We report the densities of states near the Fermi level of 15 crystals of space group P3m1. The values were obtained from r2SCAN+rVV10 calculations in VASP 6.6.1. Structural relaxation was carried out earlier with a separate method, rev-vdW-DF2. The mean atomic mass follows from the formula alone and does not come from the calculations.

| crystal | mean atomic mass (u) | DOS within 0.2 eV of the Fermi level (states/eV per atom) |
|---|---|---|
| Nb2PtSe4S2 | 84.5 | 0.473 |
| Si2Pb3C3 | 89.2 | 0.181 |
| Re2TeSe3 | 122.8 | 0.862 |
| NbReSe2S2 | 83.5 | 0.740 |
| CuGe2SnO5 | 45.3 | 0.215 |
| TiSnTe2Se2 | 96.6 | 0.424 |
| AlInB2N4 | 27.4 | 0.036 |
| AlBAsN | 31.7 | 0.108 |
| Si2Ge3C3 | 38.8 | 0.179 |
| ReSnTe2S2 | 104.0 | 0.716 |
| Si2Sn3C3 | 56.0 | 0.179 |
| ZrCuGe2O5 | 42.2 | 0.189 |
| HfSi3Ge2C2 | 54.0 | 0.317 |
| NbWTeS3 | 83.4 | 0.467 |
| SiSbI | 92.2 | 0.406 |

A higher mean atomic mass generally goes with a higher density of states near the Fermi level, although not in every case. TiSnTe2Se2 and NbReSe2S2 run against this tendency. TiSnTe2Se2 has the higher mean atomic mass of the two (96.6 u against 83.5 u), yet its density of states near the Fermi level is lower (0.424 states/eV per atom against 0.740 states/eV per atom). Re2TeSe3 shows the highest density of states near the Fermi level, 0.862 states/eV per atom. At the other end, AlInB2N4 has the lowest density of states near the Fermi level, 0.036 states/eV per atom.